Using CP2K with PBE, we computed the density, mean nearest-neighbour distance and band gap for a set of 16 crystals that contain fluorine, listed in the table that follows. The mean atomic mass in the table is not a calculated result but follows directly from each formula.

```
crystal                    density (g/cm³)  mean atomic mass (u)  mean nearest-neighbour distance (Å)  band gap (eV)
LiTaF6 (R-3)                         3.981                    38                                1.927            6.4
LaF3 (Fm-3m)                         6.376                    49                                2.549            6.3
YSc2F9 (P-3m1)                       2.672                    29                                2.043            6.3
KNa2ScF6 (Fm-3m)                     2.227                    24                                2.298            5.1
CaPbF4 (R-3m)                        5.522                    54                                2.437            4.6
BaZrO2F2 (R3m)                       5.381                    50                                2.241            4.1
Cd2SnF6 (Cmcm)                       5.663                    51                                2.417            2.4
ZnHF (half-Heusler)                  4.618                    28                                2.152            2.0
Li4FeF7 (F-43m)                      2.382                    18                                1.875            2.0
Lu2Y2N3F3 (Pm)                       7.001                    63                                2.236            1.9
TlF3 (R-3c)                          6.254                    65                                2.218            1.7
BiClF2 (P4/mmm)                      4.069                    71                                2.405            1.7
RbNbF3 (cubic perovskite)            4.643                    47                                2.373            0.0
AgF (rock salt)                      6.620                    63                                2.515            0.0
InBSeF4 (F-43m)                      4.542                    40                                1.897            0.0
CuF2 (P2_1/c)                        4.578                    34                                1.943            0.0
```

The highest density belongs to Lu2Y2N3F3 and the lowest density to KNa2ScF6, with 7.001 g/cm³ and 2.227 g/cm³ respectively. The mean atomic mass and the density follow each other fairly well. A higher mean atomic mass usually means a higher density.

Compare BiClF2 with LaF3: the mean atomic mass is higher for BiClF2 (71 u against 49 u), while the density is lower (4.069 g/cm³ against 6.376 g/cm³). BiClF2 falls behind LaF3 in density because its atoms take up more space, 28.8 Å³ per atom compared with 12.8 Å³. That more than makes up for their greater mass. Keep in mind that PBE usually gives band gaps smaller than those found by measurement. Since PBE usually gives slightly larger volumes than measured, the densities it gives are slightly too low.